## Shear modulus, elastic constant C13 and minimum optical phonon frequency of crystals of space group R-3m

The shear modulus, elastic constant C13 and minimum optical phonon frequency shown below for 10 crystals of space group R-3m were calculated with SevenNet-l3i5, with every run done in SevenNet.

```
crystal     shear modulus (GPa)  C13 (GPa)  min. optical phonon at Γ (cm⁻¹)
MnNiTe2                   28.57      79.41                             86.2
Ta2BP                     69.14     173.68                            114.5
MgGeN2                    87.51      62.32                            161.4
Ta8C5                     85.57     183.99                            104.3
ScAgF4                    14.46      50.37                             73.7
FePd                      37.00     154.24                            102.6
AgHF2                      4.65      40.12                             78.7
Lu4Zn2CuIr                25.15      66.64                             45.4
ScNbC2                   148.88     107.56                            165.7
Nb5C2N3                  108.73     215.05                             78.9
```

The elastic constant C13 ranges from 40.12 GPa for AgHF2 to 215.05 GPa for Nb5C2N3. Where the elastic constant C13 is higher, the shear modulus is usually higher too. The trend has exceptions. Ta8C5 has a higher elastic constant C13 than ScNbC2 (183.99 GPa against 107.56 GPa), yet its shear modulus, 85.57 GPa, is lower than that of ScNbC2, 148.88 GPa. Likewise, FePd has a higher elastic constant C13 than MgGeN2 (154.24 GPa and 62.32 GPa), and yet the shear modulus is lower for FePd, with 37.00 GPa as opposed to 87.51 GPa for MgGeN2. The 3 crystals that contain carbon have a mean elastic constant C13 of 168.87 GPa, compared with 89.54 GPa for the rest.